Crystals of space group R3m compared by density, formation energy and mean nearest-neighbour distance

Using UPET and PET-MAD-S 1.6+D3(BJ), I worked out the density, formation energy and mean nearest-neighbour distance of 6 crystals of space group R3m. The results are gathered in the table.

\begin{tabular}{lrrr}
\hline
crystal & density (g/cm³) & formation energy (eV/atom) & mean nearest-neighbour distance (Å) \\
\hline
Al5Sb2P3 & 3.330 & -0.4395 & 2.43 \\
Ga5Sb2P3 & 4.918 & -0.3236 & 2.42 \\
Ga7Sb4P3 & 5.139 & -0.2656 & 2.46 \\
In5Sb2P3 & 5.266 & -0.2472 & 2.61 \\
ZnCd3Te3S & 5.611 & -0.6035 & 2.56 \\
HgCdTe2 & 6.805 & -0.3670 & 2.82 \\
\hline
\end{tabular}

If I sort the table by mean nearest-neighbour distance, HgCdTe2 comes out on top at 2.82 Å and Ga5Sb2P3 at the bottom at 2.42 Å. The density and the mean nearest-neighbour distance largely move in step: the higher the one, the larger the other, as a rule.

Ga5Sb2P3 and Al5Sb2P3 break the pattern. With 4.918 g/cm³, Ga5Sb2P3 has the higher density (against 3.330 g/cm³ for Al5Sb2P3), while its mean nearest-neighbour distance of 2.42 Å is smaller than the 2.43 Å of Al5Sb2P3. Down the group, the mean nearest-neighbour distance changes without a consistent direction: Al5Sb2P3 2.43 Å, Ga5Sb2P3 2.42 Å, In5Sb2P3 2.61 Å.